All 18 films that contain titanium in the table were calculated in the unnamed plane-wave code with r2SCAN, and the mean nearest-neighbour distance, work function and density of states near the Fermi level given are the resulting values.

```
crystal	crystal structure	film	mean nearest-neighbour distance (Å)	work function (eV)	DOS within 0.2 eV of the Fermi level (states/eV per atom)
Ti2O(10-10)	CdI2 type	7.7 Å	2.061	3.764	1.454
Zr2Ti3Si10(001)	–	11 Å, Zr at the surface	2.541	3.233	0.428
TiCrC2(11-20)	R-3m	5.9 Å	1.928	3.966	0.720
TiTaC(11-20)	–	9 Å, Ta at the surface	2.084	3.354	0.697
HfTiSi3Ge(100)	–	9 Å, Ge at the surface	2.554	4.075	0.398
Ti3CN2(100)	C2/m	13.5 Å	2.064	3.507	0.343
Ti2FeOs(110)	–	8 Å, Os at the surface	2.529	4.915	0.707
TiNb3C2N2(11-20)	P-6m2	6.1 Å	2.051	4.024	0.417
TiMo(010)	Cmmm	16.4 Å	2.662	4.691	1.080
TiWPC(11-20)	R3m	4.7 Å	2.189	4.411	0.518
TiNbO4(010)	Cmmm	6.7 Å	1.910	4.042	0.675
Zr3TiN2(010)	Amm2	11.5 Å	2.172	3.349	0.751
TiAu4(101)	I4/m	13.5 Å	2.750	5.059	0.500
Ti4GaAg(10-10)	–	8 Å, Ag at the surface	2.576	3.618	1.306
Ti3Au(111)	Cu3Au type	7.0 Å	2.833	4.372	1.315
ZrHf2TiN4(010)	C2/m	4.7 Å	2.071	3.320	0.455
Ti2FeCo(110)	–	8 Å, Co at the surface	2.460	4.471	0.500
Ti5Pb2Sb8(101)	–	11 Å, Pb at the surface	2.789	3.990	0.562
```

In this set, Ti3CN2(100) has the lowest density of states near the Fermi level, at 0.343 states/eV per atom, and Ti2O(10-10) the highest density of states near the Fermi level, at 1.454 states/eV per atom. Across these crystals, the mean nearest-neighbour distance and the density of states near the Fermi level do not appear to be related in any obvious way. Ti2O(10-10) and TiTaC(11-20) have almost the same mean nearest-neighbour distance (2.061 Å and 2.084 Å), but their density of states near the Fermi level differs clearly: 1.454 states/eV per atom against 0.697 states/eV per atom.